### Computed maximum atomic spin moment and maximum gap near the Fermi level across point defects in crystals that contain oxygen

The table below lists the maximum atomic spin moment and maximum gap near the Fermi level of 14 point defects in crystals that contain oxygen, all calculated with revPBE in SIESTA. The crystal structures were relaxed beforehand with PBEsol.

| crystal | crystal structure | defect | max. spin moment of an atom (μB) | max. gap near the Fermi level (eV) |
|---|---|---|---|---|
| GaInO3 | R32 | 16.7% N | 0.73 | 0.55 |
| GeO2 | P3_121 | Ge vacancy, cell of 26 atoms | 1.00 | 1.69 |
| BaZrO3 | I4/mcm | 16.7% N | 0.81 | 1.72 |
| TiO2 | P4_2/mnm | Ti vacancy, cell of 23 atoms | 0.75 | 1.72 |
| CsLiMoO4 | F-43m | Co-doped, cell of 28 atoms | 2.04 | 1.80 |
| LiTaO3 | R3c | Ta vacancy, cell of 39 atoms | 1.01 | 2.26 |
| SrTiGeO5 | P2_1/c | V-doped, cell of 32 atoms | 0.58 | 2.75 |
| K3Mo2IO7 | P6_3/mmc | V-doped, cell of 26 atoms | 0.36 | 2.92 |
| Si2N2O | Cmc2_1 | P-doped, cell of 30 atoms | 0.78 | 3.05 |
| ZrHf3O8 | Pmm2 | Bi-doped, cell of 24 atoms | 0.17 | 3.23 |
| Ca3SiO5 | R3m | Ca vacancy (site 1 of 3), cell of 26 atoms | 0.51 | 3.83 |
| ZrHfSiGeO8 | I-4 | Hf vacancy, cell of 47 atoms | 0.49 | 4.00 |
| YAl3O6 | R3 | Al vacancy (site 2 of 3), cell of 39 atoms | 0.39 | 4.83 |
| BaLi2MgP2O8 | P-3 | Ge-doped, cell of 42 atoms | 0.46 | 5.51 |

At the top of the range, the maximum gap near the Fermi level of Ge-doped BaLi2MgP2O8 is largest, at 5.51 eV. At the bottom sits GaInO3 with 16.7% N, with 0.55 eV. On the whole, the maximum gap near the Fermi level and the maximum atomic spin moment run against each other: where the maximum gap near the Fermi level is larger, the maximum atomic spin moment tends to be smaller.

Not every crystal fits, though. The Ta vacancy in LiTaO3 has a maximum gap near the Fermi level of 2.26 eV against 0.55 eV for GaInO3 with 16.7% N, but its maximum atomic spin moment, at 1.01 μB, is larger than the 0.73 μB of GaInO3 with 16.7% N. The Ca vacancy in Ca3SiO5 does not follow the tendency either. Its maximum gap near the Fermi level of 3.83 eV is larger than the 2.92 eV of V-doped K3Mo2IO7, while its maximum atomic spin moment of 0.51 μB is larger than that of V-doped K3Mo2IO7, which is 0.36 μB.